### Calculated c-axis Drude plasma energy, density, bulk modulus and longitudinal speed of sound for crystals of space group P4/mmm

The table lists c-axis Drude plasma energy, density, bulk modulus and longitudinal speed of sound for 12 crystals of space group P4/mmm, calculated at the PBEsol level with VASP.

| crystal | c-axis Drude plasma energy (eV) | density (g/cm³) | bulk modulus (GPa) | longitudinal speed of sound (km/s) |
|---|---|---|---|---|
| Ti2InW | 3.397 | 9.63 | 146.1 | 5.01 |
| Al3Cu2Ru | 4.322 | 6.56 | 155.5 | 6.41 |
| InNi2Cu | 5.478 | 9.61 | 164.1 | 5.19 |
| VWSi4 | 2.599 | 7.42 | 208.7 | 7.73 |
| AuPt | 6.584 | 20.36 | 227.7 | 3.70 |
| TiTaW2 | 8.210 | 15.41 | 234.5 | 4.59 |
| TaAl2Ru3 | 4.717 | 10.61 | 237.8 | 6.16 |
| Ta2NbMo3 | 7.547 | 12.60 | 244.1 | 5.38 |
| PdRh | 7.793 | 12.41 | 248.2 | 5.58 |
| PdRu | 8.227 | 12.40 | 272.7 | 5.98 |
| NbPtRu2 | 5.509 | 14.02 | 301.2 | 6.17 |
| RhW | 6.771 | 16.45 | 323.3 | 5.79 |

- The c-axis Drude plasma energy of PdRu, 8.227 eV, is the highest c-axis Drude plasma energy listed, while that of VWSi4, 2.599 eV, is the lowest c-axis Drude plasma energy.
- In general, the bulk modulus is higher where the c-axis Drude plasma energy is higher.
- The tendency does not hold for TiTaW2 and NbPtRu2. With a higher c-axis Drude plasma energy (8.210 eV against 5.509 eV), TiTaW2 still has a lower bulk modulus (234.5 GPa against 301.2 GPa).
- The c-axis Drude plasma energy barely separates InNi2Cu (5.478 eV) from NbPtRu2 (5.509 eV). The bulk modulus does: 164.1 GPa against 301.2 GPa.